### Calculated values of minimum direct gaps for crystals that contain oxygen

We calculated the minimum direct gaps of 7 crystals that contain oxygen with HSE06+D3(BJ) as implemented in VASP 6.6.1, and the values are collected in the table. Structural relaxation had been carried out beforehand with r2SCAN, and those structures were used without change. The mean atomic mass in the table was obtained from the chemical formula and was not a result of the calculations.

\begin{tabular}{lrrr}
\hline
crystal & structure & minimum direct gap (eV) & mean atomic mass (u) \\
\hline
MgO & zinc blende & 5.29 & 20.15 \\
Na4SeSO8 & F222 & 5.95 & 23.64 \\
MgZn5O6 & C222 & 2.80 & 37.27 \\
ZnSnO3 & R32 & 3.01 & 46.42 \\
Cu2O & Pn-3m & 2.05 & 47.70 \\
CdSnO3 & R32 & 2.17 & 55.82 \\
CdO & zinc blende & 0.99 & 64.20 \\
\hline
\end{tabular}

In most cases, a larger minimum direct gap was accompanied by a lower mean atomic mass. The trend was broken by Na4SeSO8 and MgO: although the minimum direct gap was larger for Na4SeSO8 (5.95 eV) than for MgO (5.29 eV), the mean atomic mass of Na4SeSO8 was higher, at 23.64 u against 20.15 u. The minimum direct gap ranged from 0.99 eV for CdO to 5.95 eV for Na4SeSO8.